We calculated the defect formation energy and density of states near the Fermi level of 7 point defects in crystals that contain manganese with PBE. The calculations were run in the unnamed code, and the results are collected in the table below.

\begin{tabular}{lrrrr}
\hline
crystal & crystal structure & defect & defect formation energy (eV) & DOS within 0.4 eV of the Fermi level (states/eV per atom) \\
\hline
MnPt3 & Cu3Au type & Mn vacancy, cell of 31 atoms & 2.101 & 0.89 \\
MnCoNi6 & P4/mmm & Mn-on-Co antisite, cell of 32 atoms & -0.529 & 1.12 \\
Zr6MnTe2 & P-62m & Mn-on-Zr antisite (13-fold site), cell of 27 atoms & 1.493 & 0.87 \\
MnTe & NiAs type & Te interstitial, cell of 37 atoms & 3.257 & 0.39 \\
MnAu2 & I4/mmm & Mn vacancy, cell of 26 atoms & 1.069 & 0.40 \\
V3Mn3Ga2N2 & P-4m2 & Mn-on-Ga antisite (next to 4 Mn and 8 V), cell of 40 atoms & 0.730 & 0.94 \\
MnFe7N2 & P4/mmm & Mn vacancy, cell of 39 atoms & 1.330 & 1.00 \\
\hline
\end{tabular}

As a rule, crystals with a higher defect formation energy have a lower density of states near the Fermi level, though the tendency is not strict. The Mn vacancy in MnPt3 and the Mn vacancy in MnAu2 show an exception. The defect formation energy is higher for the Mn vacancy in MnPt3 (2.101 eV, against 1.069 eV for the Mn vacancy in MnAu2), yet the density of states near the Fermi level of the Mn vacancy in MnPt3 is higher: 0.89 states/eV per atom against 0.40 states/eV per atom. Among these crystals the density of states near the Fermi level is highest for the Mn-on-Co antisite in MnCoNi6 and lowest for the Te interstitial in MnTe, with values of 1.12 states/eV per atom and 0.39 states/eV per atom.